## Exercise: comparing basal-plane phonon-limited resistivity at 300 K, c-axis Drude plasma energy and minimum optical phonon frequency across crystals that contain cadmium

Let us work through a set of 6 crystals that contain cadmium. Their basal-plane phonon-limited resistivity at 300 K, c-axis Drude plasma energy and minimum optical phonon frequency were calculated with the unnamed plane-wave code at the PBEsol level and are listed below. One column is different: the mean atomic mass is simply taken from the formula of each crystal.

```json
[
  {"crystal": "SrCdSi (P-6m2)", "basal-plane phonon-limited resistivity at 300 K (μΩ cm)": 51.85, "c-axis Drude plasma energy (eV)": 2.49, "min. optical phonon at Γ (cm⁻¹)": 94, "mean atomic mass (u)": 76.0},
  {"crystal": "CdPd (WC type)", "basal-plane phonon-limited resistivity at 300 K (μΩ cm)": 6.00, "c-axis Drude plasma energy (eV)": 7.21, "min. optical phonon at Γ (cm⁻¹)": 102, "mean atomic mass (u)": 109.4},
  {"crystal": "LaCd2Ge2 (P-3m1)", "basal-plane phonon-limited resistivity at 300 K (μΩ cm)": 19.79, "c-axis Drude plasma energy (eV)": 4.85, "min. optical phonon at Γ (cm⁻¹)": 61, "mean atomic mass (u)": 101.8},
  {"crystal": "SrCdGe (P-6m2)", "basal-plane phonon-limited resistivity at 300 K (μΩ cm)": 78.90, "c-axis Drude plasma energy (eV)": 2.76, "min. optical phonon at Γ (cm⁻¹)": 48, "mean atomic mass (u)": 90.9},
  {"crystal": "CdAg2Au (P-3m1)", "basal-plane phonon-limited resistivity at 300 K (μΩ cm)": 3.94, "c-axis Drude plasma energy (eV)": 7.95, "min. optical phonon at Γ (cm⁻¹)": 46, "mean atomic mass (u)": 131.3},
  {"crystal": "NaCdSi (P4/nmm)", "basal-plane phonon-limited resistivity at 300 K (μΩ cm)": 12.43, "c-axis Drude plasma energy (eV)": 2.59, "min. optical phonon at Γ (cm⁻¹)": 84, "mean atomic mass (u)": 54.5}
]
```

As a rule, a higher c-axis Drude plasma energy tends to come with a lower basal-plane phonon-limited resistivity at 300 K in this table, though not in every case. An exception appears with LaCd2Ge2 and NaCdSi. Although LaCd2Ge2 has the higher c-axis Drude plasma energy (4.85 eV against 2.59 eV), its basal-plane phonon-limited resistivity at 300 K of 19.79 μΩ cm is higher than the 12.43 μΩ cm of NaCdSi. The basal-plane phonon-limited resistivity at 300 K ranges from 3.94 μΩ cm for CdAg2Au up to 78.90 μΩ cm for SrCdGe.